# A table of band gap and electron affinity for films with (100) faces that contain oxygen

The table below lists the band gap and electron affinity of 9 films with (100) faces that contain oxygen, all calculated with PBEsol+D3(BJ) in GPAW. We took structures that had already been relaxed with PBEsol.

| crystal | crystal structure | film | band gap (eV) | electron affinity (eV) |
|---|---|---|---|---|
| ZnSiO3(100) | C2/m | 11.8 Å | 1.522 | 4.9 |
| Ga3InO6(100) | – | 12 Å, In at the surface | 2.127 | 4.6 |
| SnSiO4(100) | Pmn2_1 | 8.9 Å | 0.541 | 5.9 |
| Ga2O3(100) | – | 12 Å, Ga at the surface | 2.189 | 4.9 |
| SiO2(100) | rutile | 8.4 Å | 4.708 | 4.0 |
| GeO2(100) | P4_12_12 | 5.0 Å | 3.592 | 4.8 |
| AlGa3O6(100) | – | 12 Å, Al at the surface | 2.556 | 4.2 |
| SnO2(100) | P4_2/mnm | 11.9 Å | 1.468 | 6.6 |
| SiGeO4(100) | C2/m | 13.1 Å | 0.162 | 6.0 |

SnO2(100) stands out with the largest electron affinity, 6.6 eV, whereas the smallest value, 4.0 eV, is found for SiO2(100). The electron affinity tends to run against the band gap, being smaller for most crystals whose band gap is larger. A counterexample is Ga2O3(100), whose band gap (2.189 eV) is larger than that of Ga3InO6(100) (2.127 eV) but whose electron affinity (4.9 eV) is larger than the value for Ga3InO6(100) (4.6 eV).